## Calculated density of states near the Fermi level and defect formation energy of point defects in crystals that contain indium

The table below lists the density of states near the Fermi level and defect formation energy of 19 point defects in crystals that contain indium, calculated at the r2SCAN level with VASP.

| crystal | crystal structure | defect | DOS within 0.4 eV of the Fermi level (states/eV per atom) | defect formation energy (eV) |
|---|---|---|---|---|
| In4SbPN2 | Cm | N vacancy (site 1 of 2), cell of 31 atoms | 0.15 | −1.056 |
| InTe | rock salt | In vacancy, cell of 31 atoms | 0.42 | 0.378 |
| Ac3In | P6_3/mmc | Ac vacancy, cell of 23 atoms | 1.07 | 0.586 |
| AlIn5Sb4N2 | Pm | Sb vacancy (site 1 of 4), cell of 23 atoms | 0.23 | 1.752 |
| In5As4N | R3m | As vacancy (site 3 of 4), cell of 29 atoms | 0.12 | 2.326 |
| Zr3AlIn2 | P4/mmm | H interstitial, cell of 25 atoms | 0.58 | −0.080 |
| AlInIr6 | P4/mmm | Ir-on-Al antisite, cell of 32 atoms | 0.85 | 0.829 |
| Ga2InSb2As | P3m1 | As-on-Sb antisite (next to 4 Ga), cell of 24 atoms | 0.07 | −0.226 |
| LaInO | P4/nmm | In-on-La antisite, cell of 24 atoms | 0.36 | 4.381 |
| InAuO2 | R-3m | Au interstitial, cell of 29 atoms | 0.07 | 2.821 |
| La3InN | Pm-3m | In vacancy, cell of 39 atoms | 0.64 | 3.831 |
| InAg3 | P-3m1 | In vacancy, cell of 35 atoms | 0.30 | 0.163 |
| Ca2In8Ag | P4/mmm | In vacancy (site 1 of 3), cell of 32 atoms | 0.39 | 0.627 |
| InAg9AuSn | P4mm | Au-on-Ag antisite (next to 8 Ag, 2 Au and 2 Sn), cell of 24 atoms | 0.28 | −0.147 |
| MgZrInC | P-6m2 | Mg-on-In antisite (next to 6 In and 6 Zr), cell of 32 atoms | 0.32 | 1.087 |
| Ca3InO | Pm-3m | O vacancy, cell of 34 atoms | 0.56 | 6.801 |
| Zr3InN2 | P6_3/mmc | Zr-on-In antisite, cell of 36 atoms | 0.44 | 0.645 |
| Ga4In2Sb3P3 | Pmm2 | Sb vacancy (site 2 of 2), cell of 23 atoms | 0.17 | 2.148 |
| Zr2InC | P6_3/mmc | In vacancy, cell of 31 atoms | 0.37 | 2.796 |

No clear trend links density of states near the Fermi level with defect formation energy across these crystals. Averaged over the 4 crystals that contain antimony, the density of states near the Fermi level is 0.15 states/eV per atom. For the others the mean is 0.45 states/eV per atom. Only neutral defects are considered. Their energies assume exchange of atoms with the pure elements.